# Lattice parameter c, minimum optical phonon frequency and shear modulus of crystals of space group Cc that contain nitrogen

Below are 7 crystals of space group Cc that contain nitrogen with their lattice parameter c, minimum optical phonon frequency and shear modulus. Each value was calculated in MACE with MACE-MPA-0.

```
crystal   c (Å)  min. optical phonon at Γ (cm⁻¹)  shear modulus (GPa)
Hf2SiN4  5.7126                               71                   78
Si2PbN4  5.8671                               61                   62
HfSiN2O  5.3891                              112                   52
ZrSiN2O  5.4067                              109                   39
TiSiN2O  5.2013                              102                   32
Ge2PNO   5.7020                               88                   31
HfGeN2O  5.4152                               77                   23
```

- Among these crystals, the lattice parameter c of Si2PbN4 is largest, at 5.8671 Å. The lattice parameter c of TiSiN2O is smallest, at 5.2013 Å.
- As a rule of thumb, a higher minimum optical phonon frequency comes with a smaller lattice parameter c in this table. Some crystals do not follow it.
- Compare HfSiN2O and TiSiN2O. HfSiN2O has the higher minimum optical phonon frequency, 112 cm⁻¹ against 102 cm⁻¹. But its lattice parameter c is larger, 5.3891 Å against 5.2013 Å.
- Down the group, the lattice parameter c shows no steady trend: TiSiN2O 5.2013 Å, ZrSiN2O 5.4067 Å, HfSiN2O 5.3891 Å.